For 13 crystals that contain boron, we calculated the volume per atom and refractive index at 589 nm with PBEsol in VASP, and the results are gathered in the table below.

```
crystal              volume per atom (Å³)  refractive index at 589 nm
Mg3BN3 (P4/mmm)                     10.64                         2.3
Na2AlBS4 (I-4)                      19.25                         2.4
Na3Al2AgB2S8 (C2)                   18.84                         2.6
NaAlAgBS4 (I-4)                     18.91                         2.7
ScB3N4 (P-43m)                       7.74                         2.7
ScB3N4 (Amm2)                        8.04                         2.8
NaAl2Ag3B2S8 (C2)                   18.49                         2.9
AlAg2BS4 (I-4)                      18.11                         3.0
Al3B3SbP2N3 (P31m)                  12.29                         3.4
CuBSeS (P-4)                        15.15                         3.6
CuBSeS (I2_12_12_1)                 15.11                         3.6
V3B2 (P4/mbm)                        9.63                         3.8
GaBSbAs (Pmm2)                      20.29                         4.5
```

We find no clear connection between the volume per atom and the refractive index at 589 nm in these crystals.